Calculated bulk modulus, maximum zone-centre phonon frequency without LO shift and transverse speed of sound for crystals of three elements

Below are calculated bulk modulus, maximum zone-centre phonon frequency without LO shift and transverse speed of sound for 13 crystals of three elements. Method: PET-OMat-S, program: UPET.

| crystal | structure | bulk modulus (GPa) | max. phonon at Γ, no LO shift (cm⁻¹) | transverse speed of sound (km/s) |
|---|---|---|---|---|
| Zn3Te2Se | Imm2 | 47 | 197 | 2.04 |
| ZnCr2Te4 | spinel | 51 | 244 | 1.90 |
| AlGa4As5 | I-4 | 61 | 334 | 2.87 |
| Si7Ge4Sn3 | Cm | 62 | 459 | 3.18 |
| TiAl2Ag | R3m | 92 | 317 | 2.65 |
| VGeN2 | R-3m | 119 | 456 | 4.17 |
| TaNbGa6 | P4/mmm | 126 | 239 | 2.95 |
| CoPdSi4 | P4/mmm | 132 | 365 | 2.83 |
| Zr3Si3N8 | R3 | 148 | 889 | 3.98 |
| FeCo8Ni3 | P-31m | 157 | 274 | 3.22 |
| InFe3O6 | R3 | 172 | 613 | 3.51 |
| TaSbO5 | Pmc2_1 | 180 | 957 | 3.33 |
| TiTa3O8 | P2/m | 221 | 686 | 3.47 |

The highest transverse speed of sound belongs to VGeN2 (4.17 km/s), the lowest to ZnCr2Te4 (1.90 km/s). Transverse speed of sound and maximum zone-centre phonon frequency without LO shift tend to move together here. The crystals with a higher transverse speed of sound mostly show a higher maximum zone-centre phonon frequency without LO shift. VGeN2 and TaSbO5 go against this. VGeN2 has the higher transverse speed of sound of the two (4.17 km/s against 3.33 km/s), yet its maximum zone-centre phonon frequency without LO shift is lower: 456 cm⁻¹ against 957 cm⁻¹.